Computed volume per atom, Grüneisen parameter and density for a set of crystals that contain beryllium

For 15 crystals that contain beryllium, the table reports the volume per atom, Grüneisen parameter and density. All entries come from PET-OMAD-S calculations that we run in UPET.

```
crystal,structure,volume per atom (Å³),Grüneisen parameter at 300 K,density (g/cm³)
Be2AlRh3,P-3m1,11.41,1.83,8.580
BeAlNi2,Heusler,10.34,1.71,6.158
Be5Pt,F-43m,8.75,1.61,7.598
BeNi,CsCl type,8.63,1.51,6.510
HfBe,CsCl type,14.80,1.14,10.522
ZrBeSi,P6_3/mmc,14.24,1.08,4.989
TiBeSi,P6_3/mmc,12.28,1.04,3.831
ZnBeTe2,P-4m2,24.96,0.97,5.481
BeO,P4_2/mnm,7.15,0.86,2.905
Be2SeS,P-4m2,15.49,0.83,3.459
ZnBeSe2,P-4m2,19.52,0.80,4.942
Be4SeS3,P-43m,14.82,0.78,2.958
Be2CdS3,I-4m2,17.20,0.78,3.647
ZnBeS2,P-4m2,16.57,0.76,3.470
BeCd2Te2S,I-4m2,26.69,0.74,5.403
```

The Grüneisen parameter ranges from 0.74 for BeCd2Te2S to 1.83 for Be2AlRh3. A larger volume per atom mostly goes with a smaller Grüneisen parameter in this set. Compared with Be4SeS3, ZnBeTe2 has a larger volume per atom (24.96 Å³ against 14.82 Å³), yet a larger Grüneisen parameter (0.97 against 0.78), contrary to the trend. We find a further counterexample in Be2AlRh3 and BeO. With 11.41 Å³, Be2AlRh3 has the larger volume per atom, while BeO reaches 7.15 Å³. The Grüneisen parameter of Be2AlRh3, however, is larger, at 1.83 compared with 0.86 for BeO.